### Elastic constant C13 and mean nearest-neighbour distance in crystals of three elements

This table covers 7 crystals of three elements. It shows elastic constant C13 and mean nearest-neighbour distance. Each value is an r2SCAN result from the unnamed code.

```
crystal   structure  C13 (GPa)  mean nearest-neighbour distance (Å)
ZrCuN2         P3m1        106                               2.0154
TiCo6W        P-6m2        150                               2.4433
Mn4Co3Pt     P4/mmm        144                               2.5028
TaNbP2        P-6m2        151                               2.5370
Sc3GaAs4       P3m1         31                               2.6027
AlGaBi2        P3m1         19                               2.7506
CsRbBr2      P4/mmm          8                               3.6361
```

Look at elastic constant C13 and mean nearest-neighbour distance side by side. A higher elastic constant C13 usually comes with a smaller mean nearest-neighbour distance. Not every crystal fits. TaNbP2 has a higher elastic constant C13 than ZrCuN2 (151 GPa against 106 GPa), but a larger mean nearest-neighbour distance (2.5370 Å against 2.0154 Å). The largest mean nearest-neighbour distance belongs to CsRbBr2 (3.6361 Å). The smallest mean nearest-neighbour distance belongs to ZrCuN2 (2.0154 Å).